The table below lists the densities of states near the Fermi level of 12 crystals of space group C2/m, which I calculated with LAK in VASP. Before these calculations I had relaxed all crystal structures with PBEsol. The mean atomic mass column comes straight from the formula, not from the calculations.

```
crystal	mean atomic mass (u)	DOS within 0.2 eV of the Fermi level (states/eV per atom)
Zn2Al3	42.3	0.330
Li3Al2As2	32.1	0.234
LiCuAgSe2	67.3	0.253
In2Au3Sn	156.5	0.264
Li3Al2Sb2	45.5	0.230
W4Mo	166.3	0.379
Li3Al2Bi2	70.4	0.222
Ti4CN3	30.7	0.350
Ti2TaVC4	47.0	0.347
Al4Pt3	99.0	0.352
Al4Ni3	40.6	0.480
NiPtRu2	114.0	1.316
```

There is no clear tendency linking mean atomic mass and density of states near the Fermi level among these entries. Of all entries, NiPtRu2 comes out with the highest density of states near the Fermi level (1.316 states/eV per atom). The lowest density of states near the Fermi level is that of Li3Al2Bi2, at 0.222 states/eV per atom.